Crystals of space group P-3m1, calculated elastic constant C44, shear modulus and minimum direct gap

This page collects calculated elastic constant C44, shear modulus and minimum direct gap for 9 crystals of space group P-3m1. The calculations used PBEsol in VASP 6.6.1.

| crystal | C44 (GPa) | shear modulus (GPa) | minimum direct gap (eV) |
|---|---|---|---|
| Ca3Sb2 | 24.50 | 16.6 | 0.9 |
| Pb3SeS2 | 49.92 | 32.1 | 0.2 |
| YbYAl2O6 | 134.46 | 91.6 | 4.0 |
| CaBe2N2 | 155.57 | 146.1 | 2.8 |
| Hf2SeN2 | 101.05 | 88.1 | 1.7 |
| CsRbCl2 | 9.96 | 6.9 | 4.9 |
| ScIn2Cu3O6 | 18.06 | 39.8 | 0.8 |
| K2PdC2 | 5.87 | 16.7 | 1.4 |
| Sr2CaO3 | 68.71 | 63.9 | 3.4 |

- The elastic constant C44 ranges from 5.87 GPa for K2PdC2 to 155.57 GPa for CaBe2N2.
- In this table, elastic constant C44 and shear modulus tend to rise together.
- Ca3Sb2 and ScIn2Cu3O6 go against this tendency. Ca3Sb2 has the higher elastic constant C44 (24.50 GPa against 18.06 GPa), but its shear modulus is lower (16.6 GPa against 39.8 GPa).